## Table: volume per atom and density for crystals of space group Fmmm

All values below come from PBE calculations in VASP and give the volume per atom and density of 11 crystals of space group Fmmm.

```
crystal  volume per atom (Å³)  density (g/cm³)
NaH4                      9.3              1.0
Ni3Cu2                   11.3              8.9
Fe2Co                    11.5              8.2
AlClF2                   16.0              2.6
Ti4Ru                    16.3              5.9
TeO                      20.4              5.9
Cd                       23.4              8.0
Zr                       23.6              6.4
Sc2AsSe                  24.4              4.1
PrW2I2                   25.1             10.1
CaTb2F2                  28.5              4.6
```

The volume per atom is largest for CaTb2F2, at 28.5 Å³, and smallest for NaH4, at 9.3 Å³. Sorted by volume per atom, the crystals show no clear pattern in density. The density follows from two numbers: mean atomic mass in u and volume per atom in Å³. Their ratio, times 1.6605, gives the density in g/cm³.